## Data for crystals of four elements: formation energy, density and volume per atom

The 13 crystals of four elements below are listed with their formation energy, density and volume per atom, computed by SevenNet-l3i5 in SevenNet 0.13.0. Mean atomic masses are derived from the formulas, not from the calculations.

```json
[
  {"crystal": "ZrGe2S2O4", "structure": "P1", "formation energy (eV/atom)": -1.560, "density (g/cm³)": 3.65, "volume per atom (Å³)": 18.425, "mean atomic mass (u)": 40.5},
  {"crystal": "Al2Sb4As3P3", "structure": "P3m1", "formation energy (eV/atom)": -0.069, "density (g/cm³)": 3.98, "volume per atom (Å³)": 29.858, "mean atomic mass (u)": 71.6},
  {"crystal": "InBSF4", "structure": "F-43m", "formation energy (eV/atom)": -1.880, "density (g/cm³)": 4.03, "volume per atom (Å³)": 13.750, "mean atomic mass (u)": 33.4},
  {"crystal": "Mg3ZrSn2O9", "structure": "P-3m1", "formation energy (eV/atom)": -1.903, "density (g/cm³)": 4.35, "volume per atom (Å³)": 13.876, "mean atomic mass (u)": 36.4},
  {"crystal": "Li2SbAsO6", "structure": "R3", "formation energy (eV/atom)": -1.621, "density (g/cm³)": 4.68, "volume per atom (Å³)": 10.887, "mean atomic mass (u)": 30.7},
  {"crystal": "Al2GaInN4", "structure": "Pm", "formation energy (eV/atom)": -0.778, "density (g/cm³)": 5.04, "volume per atom (Å³)": 12.139, "mean atomic mass (u)": 36.8},
  {"crystal": "In2CdTe2Se2", "structure": "C2", "formation energy (eV/atom)": -0.487, "density (g/cm³)": 5.26, "volume per atom (Å³)": 34.057, "mean atomic mass (u)": 107.9},
  {"crystal": "GaInTeSe", "structure": "Ima2", "formation energy (eV/atom)": -0.399, "density (g/cm³)": 5.50, "volume per atom (Å³)": 29.500, "mean atomic mass (u)": 97.8},
  {"crystal": "GaHgSbSe", "structure": "R3m", "formation energy (eV/atom)": -0.245, "density (g/cm³)": 6.45, "volume per atom (Å³)": 30.315, "mean atomic mass (u)": 117.8},
  {"crystal": "Ag2Sb2TeSe3", "structure": "I4/mmm", "formation energy (eV/atom)": -0.098, "density (g/cm³)": 6.80, "volume per atom (Å³)": 25.148, "mean atomic mass (u)": 103.0},
  {"crystal": "AlFeCoNi", "structure": "P4mm", "formation energy (eV/atom)": -0.352, "density (g/cm³)": 7.18, "volume per atom (Å³)": 11.582, "mean atomic mass (u)": 50.1},
  {"crystal": "TiCrCo2Sb2", "structure": "R3m", "formation energy (eV/atom)": -0.318, "density (g/cm³)": 7.58, "volume per atom (Å³)": 16.843, "mean atomic mass (u)": 76.9},
  {"crystal": "FeNiMo4B4", "structure": "C2/m", "formation energy (eV/atom)": -0.501, "density (g/cm³)": 8.64, "volume per atom (Å³)": 10.408, "mean atomic mass (u)": 54.2}
]
```

The volume per atom is largest for In2CdTe2Se2 and smallest for FeNiMo4B4, at 34.057 Å³ and 10.408 Å³ respectively. Crystals with a larger volume per atom tend to have a higher mean atomic mass. Counter to this, InBSF4 combines a larger volume per atom than FeNiMo4B4 (13.750 Å³ against 10.408 Å³) with a lower mean atomic mass (33.4 u against 54.2 u). The tendency also fails for Mg3ZrSn2O9 relative to AlFeCoNi. With a larger volume per atom (13.876 Å³ against 11.582 Å³), Mg3ZrSn2O9 has a mean atomic mass of 36.4 u, which is lower than the 50.1 u of AlFeCoNi. Averaged over the 4 crystals that contain selenium, the volume per atom is 29.755 Å³. The average over the others is 15.308 Å³.